# Calculated bulk modulus and volume per atom, crystals that contain bismuth

For 16 crystals that contain bismuth, the bulk modulus and volume per atom were calculated with r2SCAN in the unnamed plane-wave code and collected in the table below.

| crystal | structure | bulk modulus (GPa) | volume per atom (Å³) |
|---|---|---|---|
| KBi2 | cubic Laves | 32.05 | 36.2 |
| Ba3Na3BiP2 | P-6 | 31.53 | 31.4 |
| EuBi3 | P4/mmm | 48.98 | 31.2 |
| InBi | Pmmn | 47.22 | 29.9 |
| IrBi3 | Im-3 | 85.26 | 28.8 |
| LaPtBi | half-Heusler | 84.50 | 27.8 |
| Ca4BiAsO | I4mm | 51.24 | 24.8 |
| ScBiS2 | C2/c | 65.79 | 24.8 |
| Ca4BiPO | I4mm | 52.91 | 24.4 |
| Sc2BiSbS4 | C2 | 64.05 | 24.3 |
| LiMgBi | P4/nmm | 37.46 | 23.1 |
| Nb6BiSb | Pm-3 | 174.02 | 18.8 |
| InBi2N3 | P-3m1 | 147.86 | 15.4 |
| Sr2MgBiO6 | Fm-3m | 118.58 | 13.6 |
| LuScAlBiO6 | R3 | 163.64 | 12.1 |
| Mg2BiSb3O12 | Cmm2 | 174.16 | 11.6 |

A higher bulk modulus tended to go with a smaller volume per atom in this table. Not every pair followed it. IrBi3 had a higher bulk modulus than LiMgBi (85.26 GPa against 37.46 GPa), but a volume per atom of 28.8 Å³, which was larger than the 23.1 Å³ of LiMgBi. The highest bulk modulus in the table belonged to Mg2BiSb3O12 (174.16 GPa), the lowest to Ba3Na3BiP2 (31.53 GPa).